# Electron affinity, ionisation energy and minimum direct gap of films with (11-20) faces

Below are the electron affinity, ionisation energy and minimum direct gap of 14 films with (11-20) faces. All values were calculated with PBE+D3, using CP2K 2026.2. The geometries come from an earlier relaxation with PBEsol.

```
crystal             crystal structure             film  electron affinity (eV)  ionisation energy (eV)  minimum direct gap (eV)
CaLiAlF6(11-20)                  P312           10.0 Å                   2.316                   8.619                     6.30
CsBrF6(11-20)                     R-3            4.0 Å                   4.362                   8.108                     3.75
MgZnO2(11-20)                    P3m1            8.2 Å                   3.554                   5.731                     2.18
Mg2ZnS3(11-20)                  P-3m1            3.6 Å                   3.519                   5.546                     2.03
Ga2In3As2P3(11-20)                R3m            4.1 Å                   3.698                   5.424                     1.91
AlInO3(11-20)                     R3c           10.3 Å                   4.864                   6.734                     1.87
Al2SbAs(11-20)                   P3m1            4.2 Å                   3.809                   5.502                     1.79
Al2AsP(11-20)                     R3m            7.9 Å                   4.249                   5.508                     1.55
Si3GeSn2(11-20)                  P3m1  6.2 Å, H-capped                   3.279                   4.768                     1.49
AlInCdO4(11-20)                   R3m            6.6 Å                   4.794                   6.159                     1.44
Ge3Sn(11-20)                      R3m  6.3 Å, H-capped                   3.635                   4.694                     1.43
Hg2SeS(11-20)                    P3m1            6.4 Å                   4.370                   5.655                     1.30
AlGaBi2(11-20)                   P3m1            8.9 Å                   3.791                   4.428                     0.81
InAlN2(11-20)                    P3m1            5.0 Å                   4.364                   5.127                     0.76
```

The ionisation energy and the minimum direct gap tend to rise together. An exception: AlInCdO4(11-20), with a higher ionisation energy than Ga2In3As2P3(11-20) (6.159 eV against 5.424 eV), has a minimum direct gap of 1.44 eV, which is smaller than the 1.91 eV of Ga2In3As2P3(11-20). Likewise, Hg2SeS(11-20) has a higher ionisation energy than Al2SbAs(11-20) (5.655 eV vs. 5.502 eV) and nevertheless a smaller minimum direct gap (1.30 eV vs. 1.79 eV). Highest value of ionisation energy: CaLiAlF6(11-20), 8.619 eV. Lowest value: AlGaBi2(11-20), 4.428 eV.